# Table of effective hole mass and band gap for crystals that contain selenium

Calculations with PBEsol in GPAW gave the effective hole mass and band gap of the 7 crystals that contain selenium shown below. Mean atomic mass is determined by the formula and was not calculated.

```
crystal     structure  mean atomic mass (u)  hole mass (mₑ)  band gap (eV)
TiZnCu2Se4      I-42m                  69.5             1.7          0.414
Li3SbSe3          R-3                  54.2             1.1          1.646
Pb7Bi4Se13       C2/m                 138.0             1.0          0.383
Na2Si2Se5        Cmcm                  55.2             0.9          2.436
CaWSe4         I4_1/a                  90.0             0.9          0.305
Na6AsPSe8         P-4                  54.7             0.7          0.587
Cd6Te4SeS          Cm                 108.0             0.2          0.507
```

The effective hole mass ranges from 0.2 mₑ for Cd6Te4SeS to 1.7 mₑ for TiZnCu2Se4. Within this set, the mean atomic mass does not follow the effective hole mass in any recognizable way.